Calculated basal-plane product of resistivity and mean free path, Young's modulus and bulk modulus of crystals that contain nickel

We ran PBEsol calculations in VASP for 11 crystals that contain nickel. The table shows the resulting basal-plane product of resistivity and mean free path, Young's modulus and bulk modulus.

| crystal | basal-plane product of resistivity and mean free path (×10⁻¹⁶ Ω m²) | Young's modulus (GPa) | bulk modulus (GPa) |
|---|---|---|---|
| NiBi (NiAs type) | 8.0 | 116.29 | 106 |
| Al3CoNiRu (P4mm) | 12.9 | 280.07 | 192 |
| Al3NiAg2 (P4/mmm) | 13.0 | 110.98 | 125 |
| In2Ni2Au (P3m1) | 8.5 | 116.82 | 128 |
| Al3Ni2Rh (P4/mmm) | 10.1 | 233.18 | 185 |
| NiRu2 (P-3m1) | 3.9 | 372.03 | 291 |
| FeNiPt (P3m1) | 5.6 | 261.43 | 230 |
| Sr2NiCuSb2 (P-6m2) | 18.7 | 81.26 | 58 |
| NiCu2Ag (P-3m1) | 7.2 | 149.60 | 160 |
| NiCu2Pt (I4/mmm) | 6.0 | 166.83 | 211 |
| NiPt2Os (P4/mmm) | 4.9 | 353.41 | 310 |

The basal-plane product of resistivity and mean free path and the bulk modulus mostly run against each other: a larger basal-plane product of resistivity and mean free path usually means a lower bulk modulus. Al3CoNiRu and NiBi break the trend. With 12.9 ×10⁻¹⁶ Ω m², the basal-plane product of resistivity and mean free path of Al3CoNiRu is larger than the 8.0 ×10⁻¹⁶ Ω m² of NiBi. The bulk modulus of Al3CoNiRu is higher, though: 192 GPa against 106 GPa. The largest basal-plane product of resistivity and mean free path is found for Sr2NiCuSb2 (18.7 ×10⁻¹⁶ Ω m²), the smallest basal-plane product of resistivity and mean free path for NiRu2 (3.9 ×10⁻¹⁶ Ω m²). Crystals that contain platinum (3 of them) average 5.5 ×10⁻¹⁶ Ω m² in basal-plane product of resistivity and mean free path, the rest 10.3 ×10⁻¹⁶ Ω m².